This table gives the change in volume per atom and substitution energy for 10 germanium-doped crystals that contain antimony. The values come from calculations with SevenNet-0, done in SevenNet.

\begin{tabular}{lrrrr}
\hline
crystal & crystal structure & defect & change in volume (\%) & substitution energy (eV) \\
\hline
Al4SbP3 & Cm & Ge-doped, cell of 32 atoms & 0.778 & 1.3 \\
Al5GaSb2As4 & Cm & Ge-doped, cell of 24 atoms & 0.681 & 1.0 \\
AlGaInBSb4 & Cm & Ge-doped, cell of 32 atoms & 0.392 & 0.4 \\
Al4SbAsP2 & Pm & Ge-doped, cell of 32 atoms & -0.062 & 1.0 \\
InAlSb2 & R3m & Ge-doped, −1\% biaxial strain in the (0001) plane, cell of 28 atoms & -0.497 & 0.4 \\
YbBiSb & Amm2 & Ge-doped, cell of 36 atoms & -0.723 & 0.5 \\
Al4InSb5 & R3m & Ge-doped, cell of 30 atoms & -1.292 & 0.4 \\
SrHfSb2 & R-3m & Ge-doped, cell of 28 atoms & -1.564 & 0.5 \\
AlIn3B2Sb6 & C222 & Ge-doped, cell of 24 atoms & -1.589 & 0.1 \\
AlGa3In2Sb6 & Pmm2 & Ge-doped, cell of 24 atoms & -1.734 & 0.4 \\
\hline
\end{tabular}

At the top of the range in change in volume per atom stands Ge-doped Al4SbP3, with 0.778 %. At the bottom stands Ge-doped AlGa3In2Sb6, with −1.734 %. As a tendency, the substitution energy is higher in crystals whose change in volume per atom is larger. This does not hold for every pair. Ge-doped AlGaInBSb4 and Ge-doped YbBiSb go against this tendency. The change in volume per atom of Ge-doped AlGaInBSb4 is larger, 0.392 % against −0.723 %. Yet its substitution energy is lower, 0.4 eV against 0.5 eV. Ge-doped InAlSb2 and Ge-doped SrHfSb2 also depart from the trend. With −0.497 %, Ge-doped InAlSb2 has a larger change in volume per atom than Ge-doped SrHfSb2, which has −1.564 %. The substitution energy of Ge-doped InAlSb2 (0.4 eV) is still lower than the substitution energy of Ge-doped SrHfSb2 (0.5 eV).